Below are 15 aluminium-doped crystals with their change in volume per atom and distance to the site's neighbours. Each value was computed in MACE at the MACE-MPA-0 level.

```json
[
  {"crystal": "Ti8Si7Ge", "crystal structure": "Pmmm", "defect": "Al-doped, cell of 32 atoms", "change in volume (%)": -0.147, "mean distance to neighbours (Å)": 2.7649},
  {"crystal": "ZnTe", "crystal structure": "zinc blende", "defect": "Al-doped, cell of 32 atoms", "change in volume (%)": -0.473, "mean distance to neighbours (Å)": 2.6719},
  {"crystal": "Ni2Pd2SiGe3", "crystal structure": "Pm", "defect": "Al-doped, cell of 32 atoms", "change in volume (%)": 0.479, "mean distance to neighbours (Å)": 2.5976},
  {"crystal": "InP", "crystal structure": "rock salt", "defect": "Al-doped, cell of 32 atoms", "change in volume (%)": -1.451, "mean distance to neighbours (Å)": 2.5835},
  {"crystal": "Ti3Co3Si2Ge", "crystal structure": "P-62m", "defect": "Al-doped, cell of 27 atoms", "change in volume (%)": 0.856, "mean distance to neighbours (Å)": 2.5561},
  {"crystal": "Si3Ge7", "crystal structure": "R3m", "defect": "Al-doped, cell of 30 atoms", "change in volume (%)": 0.339, "mean distance to neighbours (Å)": 2.4638},
  {"crystal": "Si9Ge", "crystal structure": "Cm", "defect": "Al-doped, cell of 30 atoms", "change in volume (%)": 1.095, "mean distance to neighbours (Å)": 2.4553},
  {"crystal": "ZnS", "crystal structure": "R3m", "defect": "Al-doped, cell of 40 atoms", "change in volume (%)": -0.454, "mean distance to neighbours (Å)": 2.2981},
  {"crystal": "MgZrN2", "crystal structure": "R-3m", "defect": "Al-doped, cell of 28 atoms", "change in volume (%)": -1.978, "mean distance to neighbours (Å)": 2.1722},
  {"crystal": "Si5SnC6", "crystal structure": "P31m", "defect": "Al-doped, cell of 36 atoms", "change in volume (%)": 0.895, "mean distance to neighbours (Å)": 2.0381},
  {"crystal": "Hf3SiO8", "crystal structure": "Immm", "defect": "Al-doped, cell of 48 atoms", "change in volume (%)": 1.038, "mean distance to neighbours (Å)": 1.9777},
  {"crystal": "Sr2RuSnO6", "crystal structure": "I4/m", "defect": "Al-doped, cell of 40 atoms", "change in volume (%)": -2.709, "mean distance to neighbours (Å)": 1.9760},
  {"crystal": "Ga2InCuO4", "crystal structure": "P-6m2", "defect": "Al-doped, cell of 32 atoms", "change in volume (%)": -0.993, "mean distance to neighbours (Å)": 1.9651},
  {"crystal": "Si7Ge5N16", "crystal structure": "P1", "defect": "Al-doped, cell of 28 atoms", "change in volume (%)": -0.431, "mean distance to neighbours (Å)": 1.8671},
  {"crystal": "MgZn4O5", "crystal structure": "Cm", "defect": "Al-doped, cell of 30 atoms", "change in volume (%)": -0.649, "mean distance to neighbours (Å)": 1.8071}
]
```

In this set, the distance to the site's neighbours does not follow the change in volume per atom. Among the 4 crystals that contain oxygen, the mean distance to the site's neighbours is 1.9315 Å. Among the others it is 2.4062 Å. The distance to the site's neighbours spans from 1.8071 Å for Al-doped MgZn4O5 to 2.7649 Å for Al-doped Ti8Si7Ge.